Calculations with r2SCAN in the unnamed plane-wave code give the mean nearest-neighbour distance, surface energy and band gap of the 7 films with (11-20) faces that contain tin collected in the table.

```
crystal           crystal structure    film  mean nearest-neighbour distance (Å)  surface energy (J/m²)  band gap (eV)
AgSnBi(11-20)                  R-3m   6.7 Å                               2.8163                  0.466          0.000
Sn2SeS(11-20)                  R-3m  10.5 Å                               2.7770                  0.385          0.000
SnPbSe2(11-20)                 R-3m   4.3 Å                               2.7647                  0.171          1.523
Mg2PtSn(11-20)             P6_3/mmc  11.5 Å                               2.6852                  0.877          0.000
CuAuPdSn2(11-20)               P3m1   4.4 Å                               2.6673                  0.689          0.000
SnGeSiC(11-20)                  R3m   3.8 Å                               1.9970                  0.957          1.062
Si3GeSnC3(11-20)               P3m1   5.0 Å                               1.9259                  1.255          0.000
```

No crystal in the table exceeds Si3GeSnC3(11-20) in surface energy, which reaches 1.255 J/m² there, and none falls below SnPbSe2(11-20), at 0.171 J/m². There is a tendency for mean nearest-neighbour distance and surface energy to run in opposite directions: a larger mean nearest-neighbour distance generally comes with a lower surface energy. Compare AgSnBi(11-20) with SnPbSe2(11-20). The mean nearest-neighbour distance of AgSnBi(11-20) is 2.8163 Å, that of SnPbSe2(11-20) 2.7647 Å, and yet the surface energy of AgSnBi(11-20) (0.466 J/m²) is higher than that of SnPbSe2(11-20) (0.171 J/m²).